### Computed formation energy, density, effective electron mass and volume per atom across crystals of space group Cm

For 9 crystals of space group Cm I computed the formation energy, density, effective electron mass and volume per atom with PBE in VASP, and the results are collected in the table below.

```
crystal,formation energy (eV/atom),density (g/cm³),electron mass (mₑ),volume per atom (Å³)
Al2GaBP4,-0.2131,2.936,0.558,18.27
CaZn5O6,-1.6463,4.852,0.201,13.20
ScAl2GaO6,-2.7666,4.271,0.369,10.29
Al5Ga3Sb2As6,-0.3487,4.282,0.055,25.14
K2Na3Ag3Se4,-0.7496,3.757,0.252,28.97
Al3Ga2Sb2As3,-0.2861,4.370,0.044,26.17
SiGe2SnS5,-0.2546,3.724,0.653,22.41
ScGa5N6,-0.6297,5.398,0.195,12.24
Y2ScAlO6,-3.2926,4.056,0.616,14.16
```

Looking at the density, the extremes are ScGa5N6 at 5.398 g/cm³ and Al2GaBP4 at 2.936 g/cm³. There is a general tendency for the density to be lower where the effective electron mass is larger, with some exceptions. The trend breaks for CaZn5O6 relative to Al5Ga3Sb2As6, where a larger effective electron mass (0.201 mₑ rather than 0.055 mₑ) comes with a density that is higher, namely 4.852 g/cm³ rather than 4.282 g/cm³.